# Density of states near the Fermi level, degree of spin polarisation near the Fermi level and net spin moment per atom, crystals of space group Cmmm

For 7 crystals of space group Cmmm, density of states near the Fermi level, degree of spin polarisation near the Fermi level and net spin moment per atom as calculated with PBE using GPAW 26.7.0.

```
crystal,DOS within 0.2 eV of the Fermi level (states/eV per atom),degree of spin polarisation (%),net moment per atom (μB)
Zr3VN4,0.39,11.16,0.2
ZrHfCr2N4,0.36,22.03,0.7
Fe3Pd,0.83,48.86,2.1
CsKFe4As4,0.80,66.05,0.3
CoCu,0.97,66.19,0.8
Fe4Co3Pt,0.97,68.96,2.1
Fe3Co2Pd,0.97,71.66,2.1
```

The 4 crystals that contain iron have a mean net spin moment per atom of 1.7 μB, the others 0.6 μB. Crystals with a larger net spin moment per atom mostly have a higher density of states near the Fermi level. For Fe3Pd the net spin moment per atom is larger than for CoCu (2.1 μB, 0.8 μB), but the density of states near the Fermi level is lower (0.83 states/eV per atom, 0.97 states/eV per atom).